**The maximum gap near the Fermi level and maximum atomic spin moment of point defects in crystals that contain sulfur**

For 7 point defects in crystals that contain sulfur, the maximum gap near the Fermi level and maximum atomic spin moment were calculated with r2SCAN, using the unnamed code. The table collects the results. The structures used here come from an earlier relaxation with r2SCAN+rVV10.

| crystal | crystal structure | defect | max. gap near the Fermi level (eV) | max. spin moment of an atom (μB) |
|---|---|---|---|---|
| SnS2 | CdI2 type | Mn-doped, cell of 27 atoms | 1.2 | 3.2 |
| Ge3SnSe3S | Pm | Ga-doped, cell of 32 atoms | 0.4 | 0.2 |
| SiS2 | Ibam | Fe-doped, cell of 48 atoms | 1.2 | 3.2 |
| ZrS2 | CdI2 type | Mo-doped, cell of 27 atoms | 0.6 | 1.5 |
| PdGeS3 | C2/m | Bi-doped, cell of 30 atoms | 0.5 | 0.3 |
| Sb2S3 | Pnma | Ni-doped, cell of 40 atoms | 0.4 | 0.7 |
| HfS2 | CdI2 type | Re-doped, cell of 27 atoms | 0.9 | 1.9 |

In general, the maximum atomic spin moment is larger where the maximum gap near the Fermi level is larger, though not in every case. Compare Bi-doped PdGeS3 with Ni-doped Sb2S3: a larger maximum gap near the Fermi level for Bi-doped PdGeS3 (0.5 eV against 0.4 eV) comes with a smaller maximum atomic spin moment (0.3 μB against 0.7 μB).